Computed elastic constant C11, maximum zone-centre phonon frequency without LO shift and estimated Vickers hardness across crystals of space group R3m

In this experiment the elastic constant C11, maximum zone-centre phonon frequency without LO shift and estimated Vickers hardness of 10 crystals of space group R3m were computed with PET-OMat-S, and UPET was used for all runs. The table collects the results.

```
crystal      C11 (GPa)  max. phonon at Γ, no LO shift (cm⁻¹)  estimated Vickers hardness (GPa)
Al4As2PN        113.38                                 670.6                              4.79
Ga5AsN4         210.70                                 645.0                              9.54
Si9Ge           170.71                                 500.0                              8.90
AlGa6Sb4As3      93.93                                 349.0                              4.57
Ga4SbAs2P       106.54                                 336.3                              5.33
Ga5Sb2As2P      102.07                                 334.6                              5.03
Al2In3Sb4As      73.62                                 303.5                              3.22
In5As4P          90.78                                 293.6                              4.05
GaIn6SbAs6       88.11                                 234.1                              3.91
GaIn3SbAs3       87.77                                 233.2                              3.91
```

No crystal here exceeds Al4As2PN in maximum zone-centre phonon frequency without LO shift, which reaches 670.6 cm⁻¹, and none falls below GaIn3SbAs3, which comes to 233.2 cm⁻¹. Crystals with a higher maximum zone-centre phonon frequency without LO shift tend to have a higher elastic constant C11 as well. The maximum zone-centre phonon frequency without LO shift of Al2In3Sb4As is higher than that of GaIn6SbAs6, 303.5 cm⁻¹ compared with 234.1 cm⁻¹, and still its elastic constant C11 is lower: 73.62 GPa for Al2In3Sb4As, 88.11 GPa for GaIn6SbAs6.